Listed below are the substitution energy, distance to the site's neighbours and change in volume per atom of 12 sulfur-doped crystals, as calculated with PBE in the unnamed code.

| crystal | crystal structure | defect | substitution energy (eV) | mean distance to neighbours (Å) | change in volume (%) |
|---|---|---|---|---|---|
| FeNiB2 | Pmn2_1 | S-doped, cell of 32 atoms | 2.783 | 2.1707 | 3.191 |
| Au2PbP2 | Cmcm | S-doped, cell of 30 atoms | 1.006 | 2.3676 | 0.194 |
| Al7As5P2 | R3m | S-doped, cell of 42 atoms | 0.298 | 2.4585 | -0.549 |
| GaAlP2 | R3m | S-doped, cell of 28 atoms | 0.273 | 2.4687 | 0.338 |
| AlGa5As6 | R3 | S-doped, cell of 24 atoms | 0.272 | 2.4971 | 0.153 |
| TaWMoP3 | P3m1 | S-doped, cell of 24 atoms | 0.628 | 2.5041 | -0.098 |
| GaIn5N6 | Pmm2 | S-doped, cell of 24 atoms | -0.259 | 2.5143 | 4.985 |
| Si5Ge4Sn | Imm2 | S-doped, cell of 50 atoms | 1.237 | 2.5453 | 0.342 |
| Ga2SbAs | R3m | S-doped, cell of 28 atoms | 0.196 | 2.5661 | 0.636 |
| Hf3Pb3N8 | Imm2 | S-doped, cell of 28 atoms | -1.012 | 2.6527 | 4.701 |
| In2AsP | P-4m2 | S-doped, cell of 32 atoms | -0.006 | 2.6823 | 0.439 |
| Rb3As | P6_3/mmc | S-doped, cell of 24 atoms | -1.346 | 3.8480 | -0.224 |

At the top end of the substitution energy range stands S-doped FeNiB2 with 2.783 eV. The bottom end is S-doped Rb3As with -1.346 eV. On the whole, distance to the site's neighbours and substitution energy move in opposite directions: where the distance to the site's neighbours is larger, the substitution energy tends to be lower. For S-doped Si5Ge4Sn and S-doped GaAlP2 the tendency is reversed: distance to the site's neighbours 2.5453 Å against 2.4687 Å, substitution energy 1.237 eV against 0.273 eV, so S-doped Si5Ge4Sn has the larger distance to the site's neighbours but the higher substitution energy. For the defects, which are all neutral, energies are given relative to the pure elements as the source and sink of atoms.